Using LDA (VWN) as implemented in FLEUR, the band gaps of 15 crystals of space group R-3m that contain oxygen were calculated. The results are shown below. Before these calculations, the structures were relaxed with r2SCAN. The mean atomic mass is taken from the formula of each crystal, not from the calculations.

| crystal | band gap (eV) | mean atomic mass (u) |
|---|---|---|
| CoPdO2 | 0.0 | 49.34 |
| Sc2CO | 0.0 | 29.48 |
| InAgO2 | 0.2 | 63.67 |
| CuRhO2 | 0.6 | 49.61 |
| GaAgO2 | 0.6 | 52.40 |
| NaCoO2 | 0.8 | 28.48 |
| Cs2O | 0.8 | 93.94 |
| LaZnPO | 1.0 | 62.82 |
| LaCdPO | 1.1 | 74.57 |
| Mg2ZnCdO4 | 1.8 | 36.30 |
| HfSnO4 | 2.3 | 60.20 |
| MgZnO2 | 2.6 | 30.42 |
| Ca3ZnO4 | 3.1 | 31.20 |
| ZrHfO4 | 3.3 | 55.62 |
| LuOF | 4.9 | 69.99 |

The mean atomic mass does not follow the band gap in any clear way here.

Some of the crystals here exist only on paper, and calculations of this kind cannot show whether all of them can be made.